Computed volumes per atom for crystals that contain tantalum

Calculated values of the volumes per atom are reported for 12 crystals that contain tantalum. The chgnet package was used throughout, with CHGNet 0.3.0 as the method. The mean atomic mass in the table is not a result of the calculations but follows directly from the chemical formula.

| crystal | structure | mean atomic mass (u) | volume per atom (Å³) |
|---|---|---|---|
| TaIr3 | Cu3Au type | 189.40 | 15.147 |
| HfTa3 | Cmmm | 180.33 | 19.273 |
| Ta2AsP | Imm2 | 116.95 | 16.816 |
| ScTaPd6 | P4/mmm | 108.05 | 15.889 |
| Ta3SiGe5 | C2 | 103.79 | 16.139 |
| TaCo2 | cubic Laves | 99.61 | 12.719 |
| HfTaN2 | P-6m2 | 96.86 | 11.088 |
| Ba2LaTaO6 | C2/m | 69.05 | 16.600 |
| TaVN2 | P3m1 | 64.98 | 12.033 |
| TaNb5N6 | P-62m | 60.79 | 10.858 |
| NaTaO3 | P4/mbm | 50.39 | 12.299 |
| TaAlO4 | P-42_1m | 45.32 | 10.968 |

On the whole, crystals with a higher mean atomic mass are found to have a larger volume per atom. Contrary to this tendency, TaIr3 has a higher mean atomic mass than Ba2LaTaO6 (189.40 u against 69.05 u), while its volume per atom is smaller (15.147 Å³ against 16.600 Å³). A further exception is found for HfTaN2 and NaTaO3. Although the mean atomic mass of HfTaN2 is higher (96.86 u against 50.39 u), its volume per atom is smaller (11.088 Å³ against 12.299 Å³). The smallest volume per atom is obtained for TaNb5N6, with 10.858 Å³, and the largest for HfTa3, with 19.273 Å³.